### Calculated density and effective hole mass of crystals of space group P-6m2

The table lists 19 crystals of space group P-6m2 with their density and effective hole mass. We calculate all values with PBEsol in the unnamed plane-wave code.

```
crystal     density (g/cm³)  hole mass (mₑ)
Na3BrCl2               2.58            1.06
Mg4As2Se               2.86            0.48
Na2LiCuS2              2.87            0.27
Mg4As2Te               3.02            0.54
KCaLuH6                4.21            0.77
NaBiS2                 4.21            0.74
BaP                    4.34            0.75
Y2ScAlO6               4.59            1.41
CaLa3As3S              4.59            0.33
La2BeAs2Te             4.76            0.45
SrLa3As3S              4.80            0.34
GaAlN2                 4.95            0.45
BaLa3As3S              4.99            0.35
Y5GaN6                 5.18            0.31
La2ScAlO6              5.26            2.24
LuSc2AlO6              5.44            1.15
LaScIn2O6              5.81            0.90
AlGaIn2O6              6.24            1.78
AuBiS2                 7.12            0.45
```

In this table the effective hole mass and the density show no clear relation. Group the crystals. Those that contain oxygen (5 of them) average 1.50 mₑ in effective hole mass. The remaining ones average 0.52 mₑ. Follow one element down its group: CaLa3As3S 0.33 mₑ, SrLa3As3S 0.34 mₑ, BaLa3As3S 0.35 mₑ. The effective hole mass rises at each step.